Below are band gap, volume per atom and bulk modulus of 9 crystals that contain barium. We calculated them with VASP at the PBEsol level.

```json
[
  {"crystal": "Ba4ZrHf2TiO12 (P4/mmm)", "band gap (eV)": 2.4, "volume per atom (Å³)": 13.9, "bulk modulus (GPa)": 173},
  {"crystal": "Ba2VSbO6 (P4/mmm)", "band gap (eV)": 0.0, "volume per atom (Å³)": 13.4, "bulk modulus (GPa)": 152},
  {"crystal": "BaCaLi2H6 (Fm-3m)", "band gap (eV)": 1.7, "volume per atom (Å³)": 10.8, "bulk modulus (GPa)": 46},
  {"crystal": "Ba6AsPN2 (Fm-3m)", "band gap (eV)": 0.0, "volume per atom (Å³)": 30.3, "bulk modulus (GPa)": 43},
  {"crystal": "Ba2SeS3 (P1)", "band gap (eV)": 1.0, "volume per atom (Å³)": 29.2, "bulk modulus (GPa)": 39},
  {"crystal": "Ba2PbAs2 (Cmc2_1)", "band gap (eV)": 0.2, "volume per atom (Å³)": 33.3, "bulk modulus (GPa)": 33},
  {"crystal": "Ba2Si (Pnma)", "band gap (eV)": 0.0, "volume per atom (Å³)": 36.9, "bulk modulus (GPa)": 26},
  {"crystal": "Ba2Sb (I4/mmm)", "band gap (eV)": 0.0, "volume per atom (Å³)": 40.9, "bulk modulus (GPa)": 25},
  {"crystal": "BaSrBi (I4/mmm)", "band gap (eV)": 0.0, "volume per atom (Å³)": 39.9, "bulk modulus (GPa)": 23}
]
```

Of all entries, Ba4ZrHf2TiO12 has the highest bulk modulus, 173 GPa. BaSrBi has the lowest one, 23 GPa. Crystals with a higher bulk modulus mostly have a smaller volume per atom. Compare Ba4ZrHf2TiO12 (bulk modulus 173 GPa, volume per atom 13.9 Å³) with BaCaLi2H6 (bulk modulus 46 GPa, volume per atom 10.8 Å³). Here the crystal with the higher bulk modulus has the larger volume per atom.